**Computed change in volume per atom, distance to the site's neighbours and gap between filled and empty levels of point defects in crystals that contain bromine**

The table lists 7 point defects in crystals that contain bromine with their change in volume per atom, distance to the site's neighbours and gap between filled and empty levels. All values were calculated with PBE+D3(BJ) in Quantum ESPRESSO.

```
crystal,crystal structure,defect,change in volume (%),mean distance to neighbours (Å),gap between filled and empty levels (eV)
SbBr3,C2/m,"I-doped, cell of 32 atoms",1.047,3.003,2.158
MgCdI2Br2,Pmm2,25% Te,1.302,2.775,0.297
BiSBr,Pnma,"Ge-doped, cell of 24 atoms",-0.788,2.640,0.235
HgIBr,P-4m2,25% Te,-0.165,2.728,0.053
AuBr,I4_1/amd,25% Cd,1.725,2.854,0.000
MgBr2,CdI2 type,"11.1% In, −0.5% biaxial strain in the (0001) plane",0.838,2.852,0.000
Ca2H2BrCl,P4mm,"S-doped, cell of 24 atoms",-0.422,2.831,0.000
```

Knowing the distance to the site's neighbours of a crystal here gives no clear hint about its gap between filled and empty levels.